For 21 crystals that contain phosphorus I calculated the formation energy, mean nearest-neighbour distance and minimum direct gap with WC, running the calculations in GPAW. The results are in the table that follows.

| crystal | structure | formation energy (eV/atom) | mean nearest-neighbour distance (Å) | minimum direct gap (eV) |
|---|---|---|---|---|
| Ag3P | ReO3 type | 0.2975 | 2.364 | 1.134 |
| AlB2AsP2 | I-4m2 | -0.1819 | 2.083 | 0.576 |
| AlBP2 | P3m1 | -0.2177 | 2.082 | 1.214 |
| AlGaB2P4 | P-42m | -0.2263 | 2.111 | 0.581 |
| Al3Sb2P | I-4m2 | -0.2403 | 2.536 | 0.806 |
| MgGeP2 | I-42d | -0.3108 | 2.385 | 1.297 |
| Ga3As2P | P3m1 | -0.3255 | 2.417 | 0.661 |
| GaPSe2S2 | C2 | -0.3357 | 2.161 | 1.783 |
| GaBPN | P3m1 | -0.4423 | 1.776 | 0.395 |
| Al4As3P | Amm2 | -0.4872 | 2.418 | 1.290 |
| Al3As2P | P3m1 | -0.4977 | 2.413 | 2.081 |
| Al3AsP2 | I-4m2 | -0.5506 | 2.390 | 1.748 |
| Al4AsP3 | Amm2 | -0.5626 | 2.380 | 1.311 |
| Mg3AsP | Pmm2 | -0.5741 | 2.608 | 1.181 |
| ScPSe2S2 | C2 | -0.7637 | 2.180 | 0.816 |
| SrPH | R3m | -0.7847 | 1.861 | 1.570 |
| Mg4PI5 | P-62m | -0.9725 | 2.673 | 1.466 |
| KPTeH2O3 | Cm | -1.3896 | 1.567 | 3.046 |
| KPH2SeO3 | Cm | -1.4902 | 1.537 | 3.925 |
| Mg4PCl5 | P-62m | -1.5039 | 2.494 | 2.774 |
| ScPO4 | Cmmm | -2.5087 | 1.769 | 1.215 |

Of all the crystals here, Mg4PI5 has the largest mean nearest-neighbour distance (2.673 Å), while KPH2SeO3 has the smallest (1.537 Å). There is no clear tendency linking the formation energies and the mean nearest-neighbour distances of these crystals. A similar formation energy does not guarantee a similar mean nearest-neighbour distance. KPH2SeO3 has -1.4902 eV/atom and Mg4PCl5 has -1.5039 eV/atom, but their mean nearest-neighbour distances are 1.537 Å and 2.494 Å.